### Exercise: formation energies across crystals that contain copper

Using SIESTA with WC, formation energies were computed for 12 crystals that contain copper, and these values make up the table below. Unlike the other columns, the mean atomic mass comes from the chemical formula, not from the calculations.

| crystal | structure | mean atomic mass (u) | formation energy (eV/atom) |
|---|---|---|---|
| InCuAg2 | P3m1 | 98.53 | 0.1287 |
| Cu2S | Pn-3m | 53.05 | 0.0982 |
| AlNiCu2Ag | Pm | 64.13 | 0.0930 |
| CuAg2Sn3 | R-3c | 105.90 | 0.0567 |
| In4CuAg | I422 | 105.12 | 0.0039 |
| TiAl4Cu | I4/mmm | 36.56 | -0.0180 |
| CuAuSn8 | C222 | 121.02 | -0.0552 |
| AlCu2Ru | F-43m | 63.79 | -0.1754 |
| GaCd2CuTe4 | Cm | 108.56 | -0.2066 |
| Cu2HgSnSe4 | I-42m | 95.28 | -0.2161 |
| NaCuSe | P4/nmm | 55.17 | -0.6038 |
| GaCuS2 | Ama2 | 49.35 | -0.6213 |

The formation energy ranges from -0.6213 eV/atom for GaCuS2 up to 0.1287 eV/atom for InCuAg2. Comparing mean atomic mass with formation energy row by row, no consistent pattern appears. Averaged over the 4 crystals that contain silver, the formation energy comes to 0.0706 eV/atom, compared with -0.2248 eV/atom for the rest.

As for making these crystals, the calculations leave the question open. Some of them exist only on paper.